Density, shear modulus, transverse speed of sound and formation energy for a set of crystals that contain copper

I ran SevenNet-0 calculations in SevenNet 0.13.0 for 9 crystals that contain copper, and the table below gives the density, shear modulus, transverse speed of sound and formation energy that came out of them.

| crystal | density (g/cm³) | shear modulus (GPa) | transverse speed of sound (km/s) | formation energy (eV/atom) |
|---|---|---|---|---|
| Mg4CuSe5 (I4/mmm) | 4.532 | 28.48 | 2.5 | -0.9421 |
| Al5NiCu4 (C2/m) | 5.413 | 29.98 | 2.4 | -0.3169 |
| CaCuSi (P-62m) | 3.896 | 29.21 | 2.7 | -0.2854 |
| CoCu2S4 (Imma) | 4.646 | 24.59 | 2.3 | -0.2106 |
| LiCuSi (P-62m) | 3.943 | 24.66 | 2.5 | -0.1386 |
| In2CuAg4Pd (Pmm2) | 9.735 | 16.21 | 1.3 | -0.1130 |
| CuBiTe2 (R-3m) | 8.085 | 13.07 | 1.3 | -0.1093 |
| NiCu2Sn (P2_1/m) | 9.186 | 20.31 | 1.5 | -0.0832 |
| Fe2NiCu2 (Immm) | 8.631 | 44.84 | 2.3 | 0.0623 |

The density and the transverse speed of sound broadly run against each other here, so that a higher density usually comes with a lower transverse speed of sound. An example that does not follow the pattern is NiCu2Sn, whose density of 9.186 g/cm³ exceeds the 8.085 g/cm³ of CuBiTe2, while the transverse speed of sound of NiCu2Sn (1.5 km/s) is higher than that of CuBiTe2 (1.3 km/s).